Below are the maximum atomic spin moment, distance to the site's neighbours and change in volume per atom of 10 point defects in crystals that contain tellurium, each calculated with r2SCAN using the unnamed code.

<table>
<tr><th>crystal</th><th>crystal structure</th><th>defect</th><th>max. spin moment of an atom (μB)</th><th>mean distance to neighbours (Å)</th><th>change in volume (%)</th></tr>
<tr><td>BeTe</td><td>zinc blende</td><td>Sn-doped, cell of 54 atoms</td><td>0.34</td><td>2.51</td><td>0.106</td></tr>
<tr><td>Cd2TeSe</td><td>P-4m2</td><td>V-doped, cell of 32 atoms</td><td>2.44</td><td>2.65</td><td>-0.881</td></tr>
<tr><td>In2CuAgTe2Se2</td><td>C2</td><td>Bi-doped, cell of 32 atoms</td><td>0.22</td><td>2.82</td><td>0.381</td></tr>
<tr><td>Cs2MnTe2</td><td>C2/c</td><td>Cu-doped, cell of 30 atoms</td><td>4.35</td><td>2.68</td><td>-0.842</td></tr>
<tr><td>ZnTe</td><td>wurtzite</td><td>5.56% Fe</td><td>3.43</td><td>2.64</td><td>0.037</td></tr>
<tr><td>CdTe</td><td>wurtzite</td><td>Mn-doped, cell of 36 atoms</td><td>4.53</td><td>2.75</td><td>-0.580</td></tr>
<tr><td>CrTe</td><td>NiAs type</td><td>8.33% Br</td><td>3.92</td><td>2.94</td><td>0.319</td></tr>
<tr><td>PbTe</td><td>rock salt</td><td>Nb-doped, cell of 32 atoms</td><td>2.38</td><td>3.05</td><td>-1.721</td></tr>
<tr><td>MgTe</td><td>wurtzite</td><td>Co-doped, cell of 48 atoms</td><td>2.46</td><td>2.64</td><td>-0.842</td></tr>
<tr><td>Ga2TeS2</td><td>I4_1md</td><td>25% As</td><td>0.36</td><td>2.44</td><td>-1.096</td></tr>
</table>

Sorting by distance to the site's neighbours does not bring the maximum atomic spin moment into any recognisable order. Of all entries, Nb-doped PbTe shows the largest distance to the site's neighbours, 3.05 Å. At the other end is Ga2TeS2 with 25% As, with 2.44 Å.